The table below lists the Debye temperature, formation energy and shear modulus of 13 crystals of four elements, which I calculated with PET-MAD-S 1.6+D3(BJ) in UPET.

| crystal | structure | elastic Debye temperature (K) | formation energy (eV/atom) | shear modulus (GPa) |
|---|---|---|---|---|
| Li2AgPSe4 | I-42m | 207.92 | −0.66 | 13.3 |
| Li2ScBiS4 | C2/m | 343.98 | −1.53 | 33.4 |
| ZnHgSeS | R3m | 199.13 | −0.55 | 19.2 |
| Cu2HgSiS4 | I-42m | 287.00 | −0.56 | 27.8 |
| AlGaIn2Sb4 | I-42m | 217.98 | −0.20 | 23.0 |
| Al2GaIn2Sb5 | Imm2 | 228.53 | −0.20 | 24.1 |
| AlCuTeS | P-4 | 293.03 | −0.66 | 28.6 |
| Zn2GeSe2S2 | P-42m | 285.06 | −0.71 | 26.6 |
| HfTi2Si3C6 | Cm | 603.08 | −0.20 | 85.5 |
| Y6ScAlN8 | C2/m | 614.84 | −1.92 | 108.5 |
| Al2In2SbP3 | Amm2 | 314.43 | −0.38 | 31.8 |
| GaCd2AgS4 | I-42m | 223.06 | −0.78 | 17.1 |
| AlInSbAs | P3m1 | 248.35 | −0.31 | 25.7 |

In general, a higher Debye temperature goes with a higher shear modulus in this set, with some exceptions. An example against the trend: Li2AgPSe4 has a higher Debye temperature than ZnHgSeS, 207.92 K compared with 199.13 K, and still a lower shear modulus, 13.3 GPa compared with 19.2 GPa. Of all entries, Y6ScAlN8 shows the highest shear modulus (108.5 GPa), while Li2AgPSe4 shows the lowest shear modulus (13.3 GPa).